## Calculated band gap, effective hole mass and effective electron mass for crystals that contain caesium

For this exercise we calculated the band gap, effective hole mass and effective electron mass of 7 crystals that contain caesium with revPBE+D3(BJ), using SIESTA 5.4.2, and collected the results in the table.

```json
[
  {"crystal": "Cs2SnPbI5Br", "structure": "Pmmm", "band gap (eV)": 0.740, "hole mass (mₑ)": 0.07, "electron mass (mₑ)": 0.1},
  {"crystal": "Cs2SnPbIBr5", "structure": "Pmmm", "band gap (eV)": 0.840, "hole mass (mₑ)": 0.09, "electron mass (mₑ)": 0.2},
  {"crystal": "Cs2SnPbI4Br2", "structure": "Pmmm", "band gap (eV)": 0.615, "hole mass (mₑ)": 0.07, "electron mass (mₑ)": 0.1},
  {"crystal": "Cs2O", "structure": "R-3m", "band gap (eV)": 1.158, "hole mass (mₑ)": 2.46, "electron mass (mₑ)": 0.4},
  {"crystal": "CsKAgSbCl6", "structure": "F-43m", "band gap (eV)": 1.384, "hole mass (mₑ)": 0.41, "electron mass (mₑ)": 0.4},
  {"crystal": "Cs2GePbI6", "structure": "P4/m", "band gap (eV)": 0.915, "hole mass (mₑ)": 0.15, "electron mass (mₑ)": 0.2},
  {"crystal": "Cs2SnPbI6", "structure": "P4/mmm", "band gap (eV)": 0.608, "hole mass (mₑ)": 0.06, "electron mass (mₑ)": 0.1}
]
```

Crystals with a larger band gap mostly have a larger effective hole mass as well, although this is a tendency rather than a strict rule. Compare CsKAgSbCl6 with Cs2O. Although CsKAgSbCl6 has the larger band gap of the two (1.384 eV against 1.158 eV), its effective hole mass of 0.41 mₑ is smaller than the 2.46 mₑ of Cs2O. No crystal in the table exceeds CsKAgSbCl6 in band gap (1.384 eV), and none falls below Cs2SnPbI6 (0.608 eV). Not all of these crystals need be possible to make. The calculations do not settle that question, and some entries exist only on paper.